Crystals of four elements: computed transverse speed of sound, elastic constant C44 and elastic constant C12

Using Quantum ESPRESSO with PBEsol, the transverse speed of sound, elastic constant C44 and elastic constant C12 were calculated for 16 crystals of four elements, and the table below gives the values.

| crystal | structure | transverse speed of sound (km/s) | C44 (GPa) | C12 (GPa) |
|---|---|---|---|---|
| ZnCd2HgTe4 | P-4m2 | 1.570 | 21.37 | 25.4 |
| CsRbTiF6 | P3m1 | 1.618 | 9.48 | 19.9 |
| MgZnCdS3 | P3m1 | 2.361 | 17.05 | 47.1 |
| Zn2BeSeS2 | I-4m2 | 2.991 | 48.85 | 36.2 |
| Ba2NaClO6 | Fm-3m | 3.123 | 57.22 | 63.0 |
| Al2GaSbP2 | I-4m2 | 3.269 | 48.56 | 29.3 |
| NaLiTa2O6 | R3 | 3.383 | 78.75 | 46.9 |
| LiZrAlPd | F-43m | 3.386 | 96.69 | 93.4 |
| SrCa2AsN | P4/mmm | 3.631 | 40.52 | 28.3 |
| CaMg2AsP | P3m1 | 3.711 | 45.32 | 38.0 |
| CaGe2PbO6 | Fm-3m | 4.009 | 140.57 | 123.8 |
| InSiCN | P3m1 | 4.205 | 72.84 | 97.2 |
| ZrTaCN | P4/mmm | 4.231 | 153.68 | 260.1 |
| KLaTi2O6 | P4/mmm | 4.523 | 98.32 | 97.4 |
| AlGa2BN4 | P-42m | 5.266 | 186.90 | 161.0 |
| ScAl2GaN4 | R-3m | 5.804 | 147.39 | 126.0 |

ScAl2GaN4 has the highest transverse speed of sound in the table, 5.804 km/s, and ZnCd2HgTe4 the lowest transverse speed of sound, 1.570 km/s. A tendency can be seen for the elastic constant C44 to be higher in crystals whose transverse speed of sound is higher. For SrCa2AsN and Ba2NaClO6 the tendency does not hold. With 3.631 km/s, the transverse speed of sound of SrCa2AsN is higher than the 3.123 km/s of Ba2NaClO6, yet its elastic constant C44, 40.52 GPa, is lower than 57.22 GPa. The 3 crystals that contain zinc have a mean transverse speed of sound of 2.307 km/s, the others one of 3.858 km/s. Close in transverse speed of sound (4.205 km/s and 4.231 km/s), the crystals InSiCN and ZrTaCN are far apart in elastic constant C44, at 72.84 GPa and 153.68 GPa.